The formation energy, density and volume per atom of crystals that contain gallium

Listed below are 11 crystals that contain gallium with their formation energy, density and volume per atom, each worked out in VASP with PBE.

| crystal | formation energy (eV/atom) | density (g/cm³) | volume per atom (Å³) |
|---|---|---|---|
| GaCd3 (R-3m) | 0.0338 | 7.63 | 22.135 |
| GaIn3N4 (Pm) | −0.0113 | 6.53 | 14.944 |
| AlGa4BiN6 (P3m1) | −0.3069 | 6.45 | 12.850 |
| GaGe3 (Fm-3m) | 0.2725 | 6.21 | 19.218 |
| Ga4In4Sb5AsP2 (Fmm2) | −0.1488 | 5.18 | 29.744 |
| Al2GaIn4Sb7 (R3m) | −0.1191 | 5.05 | 33.740 |
| AlGaInAs3 (P3m1) | −0.3234 | 4.72 | 25.591 |
| Al6GaSbAs6 (R3m) | −0.4059 | 3.89 | 24.475 |
| Al3Ga2As3P2 (R3m) | −0.4646 | 3.75 | 22.482 |
| ScAl2GaS6 (R3) | −1.0737 | 3.18 | 18.827 |
| Li4Al3GaO8 (C2) | −2.5706 | 2.91 | 10.947 |

On the whole, crystals with a higher density also have a higher formation energy, though not every pair follows this. Not all crystals follow this pattern. The density is higher for GaIn3N4 (6.53 g/cm³) than for GaGe3 (6.21 g/cm³), whereas the formation energy of GaIn3N4 (−0.0113 eV/atom) is lower than that of GaGe3 (0.2725 eV/atom). The mean density is 4.28 g/cm³ among the 7 crystals that contain aluminium, compared with 6.39 g/cm³ among the rest. The density ranges from 2.91 g/cm³ for Li4Al3GaO8 up to 7.63 g/cm³ for GaCd3.

These results do not show whether each crystal can be made. Some of them exist only on paper so far.